**Selected lutetium-doped crystals: calculated distance to the site's neighbours, maximum atomic spin moment, maximum gap near the Fermi level and change in volume per atom**

This table contains calculated distance to the site's neighbours, maximum atomic spin moment, maximum gap near the Fermi level and change in volume per atom for 8 lutetium-doped crystals. Method: r2SCAN. Code: unnamed code.

| crystal | crystal structure | defect | mean distance to neighbours (Å) | max. spin moment of an atom (μB) | max. gap near the Fermi level (eV) | change in volume (%) |
|---|---|---|---|---|---|---|
| SrCl2 | fluorite | Lu-doped, cell of 48 atoms | 2.880 | 0.42 | 5.57 | -1.4 |
| TiO2 | I4_1/amd | Lu-doped, cell of 30 atoms | 2.149 | 0.16 | 2.41 | 3.7 |
| MgO2 | Pa-3 | Lu-doped, cell of 48 atoms | 2.199 | 0.08 | 3.25 | 2.5 |
| MoO3 | P2_1/c | Lu-doped, cell of 32 atoms | 2.150 | 0.82 | 0.82 | 6.1 |
| Ba3MoO6 | C2/m | Lu-doped, cell of 40 atoms | 2.241 | 0.29 | 2.08 | -2.8 |
| Sr3V2O8 | R-3m | Lu-doped, cell of 26 atoms | 2.637 | 0.73 | 3.49 | -2.4 |
| WO3 | P4/ncc | Lu-doped, cell of 32 atoms | 2.109 | 1.18 | 0.57 | 7.4 |
| LiNbO3 | R3c | Lu-doped, cell of 40 atoms | 2.176 | 0.74 | 2.60 | 2.5 |

- A larger distance to the site's neighbours mostly goes with a larger maximum gap near the Fermi level in these crystals.
- A deviation: Lu-doped Ba3MoO6 has distance to the site's neighbours 2.241 Å and maximum gap near the Fermi level 2.08 eV, while Lu-doped LiNbO3 has distance to the site's neighbours 2.176 Å and maximum gap near the Fermi level 2.60 eV. Although the distance to the site's neighbours of Lu-doped Ba3MoO6 is larger, its maximum gap near the Fermi level is smaller.
- Of the crystals listed, Lu-doped SrCl2 has the largest maximum gap near the Fermi level (5.57 eV) and Lu-doped WO3 the smallest (0.57 eV).